**Calculated shear modulus and Debye temperature for crystals of space group F-43m**

Calculated values only: shear modulus and Debye temperature of 13 crystals of space group F-43m, obtained with VASP 6.6.1 at the PBE level.

| crystal | shear modulus (GPa) | elastic Debye temperature (K) |
|---|---|---|
| Be5Pd | 128.0 | 824.46 |
| Be5Pt | 159.4 | 728.15 |
| MgSc4ZnO8 | 74.3 | 632.34 |
| BaSrZrTiO6 | 93.4 | 565.54 |
| TiSiO4 | 25.7 | 455.71 |
| MgZnRh4O8 | 56.0 | 435.41 |
| Sc2ZnN2F2 | 37.2 | 432.99 |
| Al5AuS8 | 33.9 | 378.96 |
| ZnIn4HgS8 | 23.6 | 253.86 |
| KAgSiF6 | 9.8 | 229.87 |
| LuZnAlPd | 23.0 | 208.86 |
| YZnAlPd | 14.2 | 189.01 |
| CsKSnCl6 | 4.1 | 124.48 |

In general, shear modulus and Debye temperature go up together here, with a few departures. Not every pair fits. Sc2ZnN2F2 has 37.2 GPa for the shear modulus and TiSiO4 has 25.7 GPa, but the Debye temperature of Sc2ZnN2F2 (432.99 K) is lower than that of TiSiO4 (455.71 K). Mean Debye temperature: 258.94 K for the 3 crystals that contain aluminium, 468.28 K for all others. Between CsKSnCl6 (124.48 K) and Be5Pd (824.46 K) lies the whole spread of Debye temperature in this table.